The values in the following table, the change in volume per atom and distance to the site's neighbours of 12 point defects in crystals that contain sulfur, were obtained from PET-OMat-S+D3(BJ) calculations in UPET 0.3.1.

```
crystal     crystal structure                                                                defect  change in volume (%)  mean distance to neighbours (Å)
HfSn3Se6S2               P3m1                                            As-doped, cell of 36 atoms                  -1.0                            2.688
SnS2                   P6_3mc                                            Cd-doped, cell of 54 atoms                  -0.5                            2.661
ZrHfSe2S2                P3m1  As-doped, +2.4% biaxial strain in the (0001) plane, cell of 24 atoms                  -0.1                            2.650
Ga3InSe3S                P3m1    Pb-doped, +2% biaxial strain in the (0001) plane, cell of 32 atoms                   0.3                            2.732
ZrS2                CdI2 type                                            Br-doped, cell of 27 atoms                   0.5                            2.806
WS2                  P6_3/mmc                    6.25% Br, +2.4% biaxial strain in the (0001) plane                   0.7                            2.619
KPt2S3                   R-3m                                            Se-doped, cell of 24 atoms                   0.8                            2.472
GaS                  P6_3/mmc                                                              6.25% Hg                   0.8                            2.554
CdS                 rock salt                                            Ca-doped, cell of 32 atoms                   0.8                            2.780
ZrSnSeS3                 P3m1                                            Bi-doped, cell of 24 atoms                   1.6                            2.721
Ga4Te2SeS                P3m1                                                                25% Hg                   3.2                            2.543
W4Se3S5                    Cm                                                                25% Sb                   6.5                            2.724
```

Knowing the distance to the site's neighbours of one of these crystals tells us little about its change in volume per atom. Although the distance to the site's neighbours of Pb-doped Ga3InSe3S (2.732 Å) is close to that of W4Se3S5 with 25% Sb (2.724 Å), their changes in volume per atom differ clearly: 0.3 % against 6.5 %. The largest change in volume per atom belongs to W4Se3S5 with 25% Sb (6.5 %) and the smallest to As-doped HfSn3Se6S2 (-1.0 %).